Here are band gap and mean nearest-neighbour distance for 13 crystals that contain oxygen. The calculations used LDA and were carried out in the unnamed plane-wave code.

| crystal | structure | band gap (eV) | mean nearest-neighbour distance (Å) |
|---|---|---|---|
| Sr2Cu3Cl2O4 | I4/mmm | 0.00 | 2.21 |
| HfWO4 | Cmmm | 0.00 | 2.01 |
| SrNbO3 | R-3c | 0.00 | 2.12 |
| Ca2TiRuO6 | P4/mmm | 0.00 | 2.05 |
| IrRu3O8 | P2/m | 0.00 | 1.92 |
| HfPbO3 | cubic perovskite | 2.38 | 2.21 |
| BaTiO3 | P4mm | 1.85 | 2.08 |
| Zn3SnO4 | C2/m | 0.78 | 2.08 |
| NaNbO3 | cubic perovskite | 1.66 | 2.12 |
| TaNb2PbO6 | Amm2 | 0.00 | 2.05 |
| GeSnO4 | Cmmm | 1.24 | 1.91 |
| LaScTa2O8 | C2 | 3.64 | 1.96 |
| InBiTeO2 | I4mm | 0.00 | 2.43 |

The mean nearest-neighbour distance ranges from 1.91 Å for GeSnO4 to 2.43 Å for InBiTeO2. The band gap does not follow the mean nearest-neighbour distance in any clear way here.

The data do not establish that all of these crystals can be made. A number of them have only been calculated.